Listed here are the density and effective electron mass of 19 crystals of space group C2. All values were obtained from LDA calculations run in VASP.

| crystal | density (g/cm³) | electron mass (mₑ) |
|---|---|---|
| Li2In2Se3S | 4.44 | 0.215 |
| MgGe2SnO7 | 5.00 | 0.303 |
| Mg8S3O5 | 2.49 | 0.317 |
| Mg5CdTe6 | 5.35 | 0.412 |
| Si3Ge3N8 | 4.79 | 0.437 |
| SiGe3O8 | 3.76 | 0.470 |
| SiGeSe2S2 | 3.85 | 0.477 |
| Si2GeO6 | 3.32 | 0.510 |
| ScInSi2O7 | 4.30 | 0.537 |
| Si2CO6 | 3.01 | 0.544 |
| SiGeO4 | 3.05 | 0.550 |
| Ga3AsP2O12 | 3.96 | 0.569 |
| SnSiO4 | 3.37 | 0.594 |
| Si3SnO8 | 3.19 | 0.676 |
| V4WMoO16 | 4.52 | 0.680 |
| ZrHf2Si2SnO12 | 3.78 | 0.899 |
| B3AsO6 | 3.29 | 1.222 |
| LaScTa2O8 | 7.82 | 1.415 |
| LaScTaNbO8 | 6.82 | 2.232 |

No consistent tendency linking density to effective electron mass can be made out from these data. Of all entries, LaScTaNbO8 has the largest effective electron mass, at 2.232 mₑ, while Li2In2Se3S has the smallest effective electron mass, at 0.215 mₑ. The 3 crystals that contain scandium have a mean effective electron mass of 1.395 mₑ. For the remaining crystals it is 0.555 mₑ.